Crystals that contain titanium and their mean nearest-neighbour distance, bulk modulus and shear modulus

The calculations used MACE-MPA-0 in MACE and cover 13 crystals that contain titanium. For each, the table gives the mean nearest-neighbour distance, bulk modulus and shear modulus.

| crystal | mean nearest-neighbour distance (Å) | bulk modulus (GPa) | shear modulus (GPa) |
|---|---|---|---|
| TiW2MoSi8 (P-1) | 2.6042 | 239 | 167 |
| Hf2TiWN4 (P2/m) | 2.1859 | 272 | 106 |
| TiNb2N3 (I4/mmm) | 2.1165 | 285 | 112 |
| TiAlAg (P3m1) | 2.8342 | 94 | 26 |
| Ti2NiPtSn2 (R3m) | 2.5846 | 130 | 53 |
| TiNbO4 (Pca2_1) | 1.9628 | 165 | 53 |
| HfTi2WO8 (P2) | 1.9709 | 151 | 42 |
| Ti3VCN3 (Amm2) | 2.0803 | 270 | 176 |
| Ti5Ru3 (P4/mmm) | 2.6462 | 189 | 83 |
| Zr3TiAl3Ga (Pm) | 2.8919 | 108 | 57 |
| ZrTiCr2N4 (P2/m) | 2.0957 | 222 | 94 |
| HfTiV2O8 (Cm) | 1.8783 | 136 | 49 |
| TiNbWN3 (Pm) | 2.1461 | 347 | 147 |

For these crystals, knowing the mean nearest-neighbour distance says little about the bulk modulus.